We calculated the gap between filled and empty levels and maximum atomic spin moment of 9 point defects in crystals that contain cadmium with r2SCANh. The calculations were run in VASP, and the results are collected in the table below. Before these calculations, the structures had been relaxed with another method, PBE.

| crystal | crystal structure | defect | gap between filled and empty levels (eV) | max. spin moment of an atom (μB) |
|---|---|---|---|---|
| MnCd2S3 | P3m1 | Se-doped, cell of 24 atoms | 1.73 | 4.494 |
| CdS | I-4m2 | 25% Mn, +2% biaxial strain in the (001) plane | 1.69 | 4.443 |
| Mg2ZnCdO4 | P4mm | Cu-doped, cell of 32 atoms | 1.54 | 0.659 |
| ZnCdSnO4 | Pmc2_1 | 6.25% N | 0.89 | 0.627 |
| Mg2Zn3CdO6 | P3m1 | N-doped, cell of 36 atoms | 1.01 | 0.567 |
| CdAl2O4 | spinel | Al vacancy, cell of 27 atoms | 0.00 | 0.412 |
| ZnCdTe2 | P3m1 | Zn-on-Te antisite (next to 1 Cd and 3 Zn), cell of 36 atoms | 0.92 | 0.203 |
| MgCdTe2 | P3m1 | 11.1% In | 0.03 | 0.173 |
| GaInCdSe4 | I-4 | Sn-doped, cell of 35 atoms | 0.14 | 0.097 |

As a rule, crystals with a larger gap between filled and empty levels also have a larger maximum atomic spin moment, though the tendency is not strict. One exception is Sn-doped GaInCdSe4. Its gap between filled and empty levels is larger than that of the Al vacancy in CdAl2O4 (0.14 eV against 0.00 eV), yet its maximum atomic spin moment is smaller (0.097 μB against 0.412 μB). The largest gap between filled and empty levels in the table belongs to Se-doped MnCd2S3 (1.73 eV). The smallest gap between filled and empty levels belongs to the Al vacancy in CdAl2O4 (0.00 eV).